# Overview of the calculated distance to the site's neighbours and change in volume per atom of germanium-doped crystals

Listed below are the distance to the site's neighbours and change in volume per atom of 9 germanium-doped crystals, as calculated with BEEF-vdW using VASP.

```
crystal,crystal structure,defect,mean distance to neighbours (Å),change in volume (%)
BeSe,zinc blende,"Ge-doped, cell of 54 atoms",2.3262,0.354
NbN,WC type,"Ge-doped, cell of 36 atoms",2.3716,0.337
Nb2C,CdI2 type,"Ge-doped, cell of 27 atoms",2.4144,3.795
Fe,fcc,"Ge-doped, cell of 27 atoms",2.5717,-0.519
Nb2Si3C5,P3m1,"Ge-doped, cell of 40 atoms",2.4262,2.696
HfNi2Si2,I4/mmm,"Ge-doped, cell of 45 atoms",2.3373,0.472
AlCo2Si2,P-3m1,"Ge-doped, cell of 45 atoms",2.6097,0.592
TiO2,I4_1/amd,"Ge-doped, cell of 54 atoms",1.9273,-0.282
AlCo,CsCl type,"Ge-doped, cell of 32 atoms",2.4529,0.192
```

- For the crystals in the table, the distance to the site's neighbours gives no clear indication of the change in volume per atom.
- Averaged over the 3 crystals that contain niobium, the change in volume per atom is 2.276 %. For the other crystals, the average is 0.135 %.
- The distance to the site's neighbours of Ge-doped Nb2Si3C5 is 2.4262 Å, close to the 2.4529 Å of Ge-doped AlCo, whereas the change in volume per atom is 2.696 % for Ge-doped Nb2Si3C5 and 0.192 % for Ge-doped AlCo.